# Crystals that contain oxygen: elastic constant C44, elastic constant C11 and Poisson's ratio

Here we collect 9 crystals that contain oxygen. For each one the table gives the elastic constant C44, elastic constant C11 and Poisson's ratio, calculated with PBE+D3 using SIESTA 5.4.2.

| crystal | structure | C44 (GPa) | C11 (GPa) | Poisson's ratio |
|---|---|---|---|---|
| Bi2IBrO2 | P4mm | 16.89 | 106.3 | 0.26 |
| Ba2ZnHgO4 | P4/mmm | 3.14 | 112.2 | 0.36 |
| Sb2IBrO2 | P4mm | 2.78 | 112.9 | 0.34 |
| LiAuO | I4/mmm | 11.03 | 130.5 | 0.36 |
| Zn3CdO4 | P3m1 | 24.97 | 145.9 | 0.38 |
| LiBiO3 | R-3c | 66.26 | 180.8 | 0.27 |
| ZnO | wurtzite | 29.86 | 193.7 | 0.40 |
| GeO2 | P4_2/mnm | 113.68 | 225.2 | 0.26 |
| CdSnO3 | R32 | 48.95 | 229.1 | 0.34 |

The highest elastic constant C11 in the table belongs to CdSnO3 (229.1 GPa). The lowest elastic constant C11 belongs to Bi2IBrO2 (106.3 GPa). On the whole, a higher elastic constant C11 goes with a higher elastic constant C44 in this table. Expect some exceptions. An example that breaks the pattern: Sb2IBrO2 (elastic constant C11 112.9 GPa, elastic constant C44 2.78 GPa) and Bi2IBrO2 (elastic constant C11 106.3 GPa, elastic constant C44 16.89 GPa). Although the elastic constant C11 of Sb2IBrO2 is higher, its elastic constant C44 is lower. GeO2 and CdSnO3 have nearly the same elastic constant C11 (225.2 GPa and 229.1 GPa), but their elastic constant C44 differs clearly: 113.68 GPa against 48.95 GPa.